Crystals that contain germanium: Young's modulus, volume per atom and bulk modulus

The table lists the Young's modulus, volume per atom and bulk modulus of 20 crystals that contain germanium, calculated with PET-OMat-S in UPET.

```json
[
  {"crystal": "Si7GeC8", "structure": "P3m1", "Young's modulus (GPa)": 415, "volume per atom (Å³)": 10.70, "bulk modulus (GPa)": 204.96},
  {"crystal": "FeCo3Si3Ge", "structure": "R3", "Young's modulus (GPa)": 265, "volume per atom (Å³)": 11.28, "bulk modulus (GPa)": 193.21},
  {"crystal": "Ti6CrGeC4", "structure": "P-6m2", "Young's modulus (GPa)": 265, "volume per atom (Å³)": 12.23, "bulk modulus (GPa)": 192.44},
  {"crystal": "NiIr3Si2Ge2", "structure": "Pm", "Young's modulus (GPa)": 179, "volume per atom (Å³)": 14.82, "bulk modulus (GPa)": 173.29},
  {"crystal": "Ni5Pt3Si7Ge", "structure": "Pm", "Young's modulus (GPa)": 164, "volume per atom (Å³)": 13.59, "bulk modulus (GPa)": 163.14},
  {"crystal": "Mg2TiGeO6", "structure": "R3", "Young's modulus (GPa)": 210, "volume per atom (Å³)": 10.33, "bulk modulus (GPa)": 161.49},
  {"crystal": "Fe6GeAs", "structure": "R-3m", "Young's modulus (GPa)": 177, "volume per atom (Å³)": 11.60, "bulk modulus (GPa)": 160.14},
  {"crystal": "Hf3TaSiGe", "structure": "Ama2", "Young's modulus (GPa)": 242, "volume per atom (Å³)": 18.36, "bulk modulus (GPa)": 148.02},
  {"crystal": "Ti2MoSi5Ge", "structure": "Cm", "Young's modulus (GPa)": 223, "volume per atom (Å³)": 14.36, "bulk modulus (GPa)": 141.31},
  {"crystal": "ScGe3B3", "structure": "R3m", "Young's modulus (GPa)": 57, "volume per atom (Å³)": 16.90, "bulk modulus (GPa)": 87.03},
  {"crystal": "Ge4C", "structure": "I-4m2", "Young's modulus (GPa)": 134, "volume per atom (Å³)": 18.51, "bulk modulus (GPa)": 83.94},
  {"crystal": "Si3Ge4Sn2C", "structure": "Cm", "Young's modulus (GPa)": 95, "volume per atom (Å³)": 21.66, "bulk modulus (GPa)": 67.44},
  {"crystal": "Si6Ge7Sn", "structure": "R3", "Young's modulus (GPa)": 116, "volume per atom (Å³)": 22.87, "bulk modulus (GPa)": 67.30},
  {"crystal": "Si2Ge3Sn", "structure": "Cmc2_1", "Young's modulus (GPa)": 105, "volume per atom (Å³)": 24.22, "bulk modulus (GPa)": 61.70},
  {"crystal": "Ge4SnSe3S2", "structure": "R-3m", "Young's modulus (GPa)": 78, "volume per atom (Å³)": 22.58, "bulk modulus (GPa)": 54.20},
  {"crystal": "Si3Ge5Pb3C", "structure": "P3m1", "Young's modulus (GPa)": 68, "volume per atom (Å³)": 24.95, "bulk modulus (GPa)": 52.06},
  {"crystal": "Ac4CdHgGe2", "structure": "R-3m", "Young's modulus (GPa)": 37, "volume per atom (Å³)": 31.50, "bulk modulus (GPa)": 46.40},
  {"crystal": "WGe3Pb3O12", "structure": "R3", "Young's modulus (GPa)": 25, "volume per atom (Å³)": 18.12, "bulk modulus (GPa)": 26.64},
  {"crystal": "Li2GeTe3", "structure": "Imm2", "Young's modulus (GPa)": 19, "volume per atom (Å³)": 31.05, "bulk modulus (GPa)": 22.17},
  {"crystal": "KGeAsCl2", "structure": "P-6m2", "Young's modulus (GPa)": 14, "volume per atom (Å³)": 30.63, "bulk modulus (GPa)": 20.01}
]
```

No crystal in the table exceeds the volume per atom of Ac4CdHgGe2, 31.50 Å³, and none falls below that of Mg2TiGeO6, 10.33 Å³. In general, the bulk modulus decreases as the volume per atom increases, though not in every case. Compare Si6Ge7Sn and WGe3Pb3O12. With 22.87 Å³, the volume per atom of Si6Ge7Sn is larger than the 18.12 Å³ of WGe3Pb3O12, yet its bulk modulus, 67.30 GPa, is higher than 26.64 GPa. Hf3TaSiGe and WGe3Pb3O12 nearly match in volume per atom (18.36 Å³ and 18.12 Å³), whereas their bulk moduli stand clearly apart at 148.02 GPa and 26.64 GPa.